# Films with (001) faces, calculated surface energy, band gap, ionisation energy and electron affinity

For 16 films with (001) faces, SIESTA calculations at the PBEsol level give the surface energy, band gap, ionisation energy and electron affinity shown below.

\begin{tabular}{lrrrrrr}
\hline
crystal & crystal structure & film & surface energy (J/m²) & band gap (eV) & ionisation energy (eV) & electron affinity (eV) \\
\hline
CrO2(001) & P4\_2/mnm & 5.8 Å & 1.56 & 0.5 & 6.04 & 5.5 \\
TaCuS3(001) & Pnma & 17.5 Å & 0.26 & 0.4 & 5.62 & 5.3 \\
SiGeO4(001) & P2\_1 & 14.1 Å & 1.58 & 2.9 & 8.00 & 5.1 \\
PtI2(001) & P2\_1/c & 13.6 Å & 0.53 & 0.6 & 5.63 & 5.1 \\
AgP2(001) & P2\_1/c & 14.2 Å & 1.19 & 0.2 & 5.13 & 4.9 \\
ZnO(001) & rock salt & 6.4 Å & 1.02 & 1.0 & 5.10 & 4.1 \\
CdSb(001) & Pbca & 8.7 Å & 0.34 & 0.6 & 4.46 & 3.8 \\
NaTaO3(001) & Pnma & 8.2 Å & 1.32 & 2.2 & 6.05 & 3.8 \\
CsReO4(001) & I4\_1/amd & 14.7 Å & 0.18 & 4.1 & 7.10 & 3.0 \\
ZrHfO4(001) & P2\_1/c & 10.8 Å & 1.49 & 3.5 & 6.47 & 2.9 \\
LiAlO2(001) & P4\_12\_12 & 7.8 Å & 1.89 & 3.8 & 6.38 & 2.6 \\
PbF2(001) & P4\_12\_12 & 12.1 Å & 0.39 & 4.0 & 6.36 & 2.3 \\
ZrO2(001) & Pnma & 9.7 Å & 0.85 & 3.8 & 5.93 & 2.1 \\
CsClO4(001) & F-43m & 16.2 Å & 0.09 & 5.3 & 6.96 & 1.6 \\
NaClO4(001) & Cmcm & 3.6 Å & 0.16 & 5.8 & 7.21 & 1.4 \\
NaCl(001) & rock salt & 5.6 Å & 0.19 & 5.4 & 6.70 & 1.3 \\
\hline
\end{tabular}

The ionisation energy is highest for SiGeO4(001), at 8.00 eV, and lowest for CdSb(001), at 4.46 eV. A higher ionisation energy tends to go with a larger band gap. Against this tendency, the ionisation energy of SiGeO4(001) exceeds that of PbF2(001) (8.00 eV against 6.36 eV), while its band gap is smaller: 2.9 eV against 4.0 eV. Ionisation energy barely separates CrO2(001) from ZrO2(001) (6.04 eV, 5.93 eV). Band gap does: 0.5 eV against 3.8 eV. The 3 crystals that contain chlorine have a mean ionisation energy of 6.96 eV. The others average 6.02 eV.